### Calculated substitution energy, density of states near the Fermi level, distance to the site's neighbours and change in volume per atom for nickel-doped crystals

Calculated with r2SCAN in VASP: substitution energy, density of states near the Fermi level, distance to the site's neighbours and change in volume per atom of 9 nickel-doped crystals.

\begin{tabular}{lrrrrrr}
\hline
crystal & crystal structure & defect & substitution energy (eV) & DOS within 0.4 eV of the Fermi level (states/eV per atom) & mean distance to neighbours (Å) & change in volume (\%) \\
\hline
TiCrN2 & P4/mmm & Ni-doped, cell of 32 atoms & 1.7 & 0.325 & 2.1315 & 0.028 \\
BaAl9Fe2 & P6/mmm & Ni-doped, cell of 24 atoms & -1.3 & 0.412 & 2.4751 & -0.234 \\
Fe3Ge & Cu3Au type & Ni-doped, cell of 32 atoms & 0.0 & 0.489 & 2.5775 & -0.326 \\
IrRu & R-3m & Ni-doped, cell of 32 atoms & 0.3 & 0.926 & 2.6905 & -0.516 \\
Y3Pd4 & R-3 & Ni-doped, cell of 28 atoms & 1.2 & 0.489 & 2.8829 & -0.568 \\
Rh & fcc & Ni-doped, cell of 27 atoms & 0.3 & 1.412 & 2.6734 & -0.710 \\
Zr2Rh & I4/mcm & Ni-doped, cell of 24 atoms & 0.8 & 1.189 & 2.7603 & -1.106 \\
TiSi & Cmmm & Ni-doped, cell of 32 atoms & -0.4 & 0.566 & 2.6953 & -1.116 \\
Ti4Si3Ge & Fmmm & Ni-doped, cell of 32 atoms & -0.5 & 0.566 & 2.6980 & -1.575 \\
\hline
\end{tabular}

Sorting by density of states near the Fermi level brings out an inverse trend. A higher density of states near the Fermi level generally means a smaller change in volume per atom. Against the trend, Ni-doped Rh has a higher density of states near the Fermi level than Ni-doped Ti4Si3Ge, 1.412 states/eV per atom against 0.566 states/eV per atom, and a change in volume per atom that is larger, -0.710 % against -1.575 %. Of all entries, Ni-doped Rh shows the highest density of states near the Fermi level (1.412 states/eV per atom) and Ni-doped TiCrN2 the lowest (0.325 states/eV per atom).

Energies are for neutral defects, with atoms taken from or given to the pure elements.